We use FLEUR to calculate, with WC, the Fermi velocity and density of states near the Fermi level of 9 crystals of the CsCl type that contain palladium. The table collects the results. The calculations start from crystal structures that PBEsol has already relaxed. We obtain the mean atomic mass from the formula alone, not from the calculations.

| crystal | mean Fermi velocity (×10⁵ m/s) | DOS within 0.2 eV of the Fermi level (states/eV per atom) | mean atomic mass (u) |
|---|---|---|---|
| AlPd | 9.93 | 0.315 | 67 |
| InPd | 10.52 | 0.348 | 111 |
| BePd | 6.03 | 0.402 | 58 |
| LuPd | 8.03 | 0.537 | 141 |
| MnPd | 5.91 | 0.562 | 81 |
| ScPd | 6.25 | 0.679 | 76 |
| FePd | 2.86 | 1.433 | 81 |
| TiPd | 3.68 | 1.507 | 77 |
| CoPd | 2.47 | 1.598 | 83 |

On the whole, the crystals with the higher Fermi velocity have the lower density of states near the Fermi level. The tendency fails for InPd against AlPd: the Fermi velocity of InPd is higher (10.52 ×10⁵ m/s versus 9.93 ×10⁵ m/s), and still its density of states near the Fermi level is higher (0.348 states/eV per atom versus 0.315 states/eV per atom). The Fermi velocity is highest for InPd and lowest for CoPd: 10.52 ×10⁵ m/s against 2.47 ×10⁵ m/s.